This entry covers 9 crystals of space group P4mm. Their degree of spin polarisation near the Fermi level, net spin moment per atom and formation energy come from PBE calculations run in GPAW.

```
crystal     degree of spin polarisation (%)  net moment per atom (μB)  formation energy (eV/atom)
Co2NiAg                                65.7                       1.0                       0.195
Mn2Al2GaPb                             18.6                       0.7                       0.031
MnFe2Co                                55.4                       2.0                       0.011
Ni2PdPt                                58.3                       0.5                      -0.012
MnPdPt2                                11.2                       1.0                      -0.151
TiFeCoNi                               60.0                       0.8                      -0.176
BaTiAl4Au4                             11.2                       0.1                      -0.408
Ta3Ru3N4                                7.0                       0.1                      -0.477
MnIrBi2O6                              24.0                       0.4                      -0.951
```

- Co2NiAg has the highest formation energy in the table, at 0.195 eV/atom, and MnIrBi2O6 the lowest, at -0.951 eV/atom.
- Crystals with a higher formation energy mostly have a larger net spin moment per atom as well.
- It does not hold for Mn2Al2GaPb and MnPdPt2. Here the crystal with the higher formation energy, Mn2Al2GaPb (0.031 eV/atom against -0.151 eV/atom), is also the one whose net spin moment per atom is smaller (0.7 μB against 1.0 μB).
- Splitting the table helps here: 3 crystals contain cobalt, with a mean formation energy of 0.010 eV/atom, against -0.328 eV/atom for the others.